### Electron affinity and minimum direct gap for a set of films that contain nitrogen

Using CP2K with PBEsol, we obtained the electron affinity and minimum direct gap of 10 films that contain nitrogen, listed below. Before the calculations, the structures were relaxed using r2SCAN.

| crystal | crystal structure | film | electron affinity (eV) | minimum direct gap (eV) |
|---|---|---|---|---|
| Li2CN2(100) | I4/mmm | 5.5 Å | 1.5 | 3.6 |
| Al2PN(11-20) | R3m | 3.5 Å | 3.4 | 2.9 |
| CuSi2N3(110) | Cmc2_1 | 4.7 Å | 2.8 | 2.7 |
| AlGaAsN(11-20) | R3m | 3.6 Å | 3.6 | 2.3 |
| ScGaN2(11-20) | P3m1 | 6.7 Å | 2.5 | 2.0 |
| Li5NCl2(11-20) | R-3m | 9.0 Å | 2.0 | 1.7 |
| In3P2N(11-20) | P3m1 | 3.9 Å | 4.0 | 1.7 |
| Hf2N2O(001) | C2/c | 9.6 Å | 1.8 | 1.0 |
| Ca2AuN(110) | Cmcm | 3.4 Å | 2.1 | 0.7 |
| YCN(010) | C2/m | 9.3 Å | 2.6 | 0.4 |

At the two ends of the electron affinity range sit In3P2N(11-20), with 4.0 eV, and Li2CN2(100), with 1.5 eV. Across these crystals, the electron affinity gives little guide to the minimum direct gap.